Work function, mean nearest-neighbour distance and maximum atomic spin moment across films that contain vanadium

We worked through 7 films that contain vanadium in the unnamed plane-wave code, computing the work function, mean nearest-neighbour distance and maximum atomic spin moment of each with PBE, and the results went into the table below.

```
crystal          crystal structure                    film  work function (eV)  mean nearest-neighbour distance (Å)  max. spin moment of an atom (μB)
CsVAs2Te7(100)                  C2                  10.6 Å                4.42                                2.710                               1.2
VFeB2(010)                    Amm2                   6.0 Å                4.45                                1.932                               1.9
VO2(100)                      C2/m                  11.5 Å                4.61                                1.801                               1.1
HfVO4(110)                  I4_1md                   9.5 Å                4.95                                1.887                               1.2
V2SeO3(100)                      –  9 Å, Se at the surface                5.20                                1.942                               1.1
VPt3(111)               Cu3Au type                   9.1 Å                5.23                                2.632                               1.1
Hf3V3Se4O8(110)                  –  7 Å, Se at the surface                5.45                                2.045                               1.5
```

We looked for a link between maximum atomic spin moment and work function and, for these crystals, did not find a clear one. For work function, the range ran from 4.42 eV for CsVAs2Te7(100) up to 5.45 eV for Hf3V3Se4O8(110). When we split the table, the 4 crystals that contain oxygen averaged a work function of 5.05 eV and the rest one of 4.70 eV.